Effective hole mass and minimum direct gap of crystals of space group Cm

This table holds calculated values of the effective hole mass and minimum direct gap for 17 crystals of space group Cm. The calculations were done in GPAW at the GLLB-SC level. The crystal structures used here had been relaxed beforehand with PBE. The mean atomic mass is not a calculated result. It follows directly from the chemical formula.

| crystal | mean atomic mass (u) | hole mass (mₑ) | minimum direct gap (eV) |
|---|---|---|---|
| Sb4Te5Se | 120.4 | 0.2 | 0.6 |
| Ge2Sb2Te3Se2 | 103.3 | 0.3 | 0.6 |
| Ge4SnTe4S | 95.2 | 0.2 | 0.7 |
| Ca2Mg4Bi3Sb | 92.6 | 0.2 | 1.7 |
| Ge5Te4S | 90.6 | 0.2 | 1.1 |
| HfGePb2N4 | 90.2 | 1.0 | 3.8 |
| Na2Bi2TeS3 | 86.0 | 0.8 | 2.4 |
| Al3Ga2Sb5 | 82.9 | 0.1 | 1.2 |
| Si7GeSn2 | 50.7 | 0.2 | 0.9 |
| ZrHf2SiO8 | 50.4 | 3.3 | 6.7 |
| Ga3InN4 | 47.5 | 0.4 | 1.7 |
| Zn3Be3Se2S4 | 42.4 | 0.5 | 4.5 |
| YScGa4N6 | 41.4 | 1.6 | 4.3 |
| HfTi3O8 | 37.5 | 1.6 | 4.5 |
| GaAlN2 | 31.2 | 0.6 | 4.4 |
| YAl2N3 | 30.8 | 3.6 | 4.3 |
| Si4SnC5 | 29.1 | 0.7 | 2.4 |

The largest effective hole mass in the table belongs to YAl2N3 (3.6 mₑ). The smallest effective hole mass belongs to Al3Ga2Sb5 (0.1 mₑ). There is a general tendency for the minimum direct gap to be larger in crystals whose effective hole mass is larger. Not every pair follows this. Although Ge2Sb2Te3Se2 has a larger effective hole mass than Al3Ga2Sb5 (0.3 mₑ against 0.1 mₑ), its minimum direct gap is smaller (0.6 eV against 1.2 eV). A similar case involves HfGePb2N4 and Zn3Be3Se2S4. Comparing the two, HfGePb2N4 has the larger effective hole mass at 1.0 mₑ, whereas Zn3Be3Se2S4 has 0.5 mₑ. Even so, the minimum direct gap of HfGePb2N4 is smaller than that of Zn3Be3Se2S4, 3.8 eV against 4.5 eV. For the 3 crystals that contain hafnium, the mean effective hole mass comes to 2.0 mₑ. The remaining crystals average 0.7 mₑ.

Whether every one of these crystals can be made is not something these calculations can answer. Some exist only as calculated structures.